The table below lists the maximum zone-centre phonon frequency without LO shift and density of states near the Fermi level of 17 crystals that contain indium, as calculated with LDA in CP2K 2026.2.

| crystal | structure | max. phonon at Γ, no LO shift (cm⁻¹) | DOS within 0.2 eV of the Fermi level (states/eV per atom) |
|---|---|---|---|
| Zn2InHg | F-43m | 102.09 | 0.35 |
| GaInTe2 | R-3m | 140.53 | 0.40 |
| In4Se3S | Pm-3m | 162.63 | 0.50 |
| In2Cu | I4/mcm | 176.98 | 0.37 |
| GaIn2Bi3 | I-4m2 | 180.26 | 0.10 |
| Ca2InSb | Amm2 | 181.25 | 0.67 |
| GaInGe2Te5 | R3m | 196.65 | 0.27 |
| GaInSbN | P4/mmm | 261.98 | 0.55 |
| AlIn2Bi3 | P3m1 | 281.40 | 0.05 |
| Al2InBiAs2 | P3m1 | 336.63 | 0.16 |
| AlInSbP | R3m | 417.29 | 0.07 |
| GaInAsN | P3m1 | 486.44 | 0.34 |
| InBSb2 | R3m | 531.01 | 0.19 |
| In4C3 | R-3m | 555.75 | 0.05 |
| AlInSbN | R3m | 673.25 | 0.21 |
| InBAsP | P3m1 | 705.46 | 0.08 |
| InBAsN | R3m | 965.77 | 0.03 |

As the density of states near the Fermi level increases, the maximum zone-centre phonon frequency without LO shift mostly decreases. Compare AlInSbN with AlIn2Bi3. The density of states near the Fermi level is higher for AlInSbN (0.21 states/eV per atom, against 0.05 states/eV per atom), while the maximum zone-centre phonon frequency without LO shift of AlInSbN is higher (673.25 cm⁻¹, against 281.40 cm⁻¹). Of the crystals listed, InBAsN has the highest maximum zone-centre phonon frequency without LO shift, 965.77 cm⁻¹, and Zn2InHg the lowest, 102.09 cm⁻¹.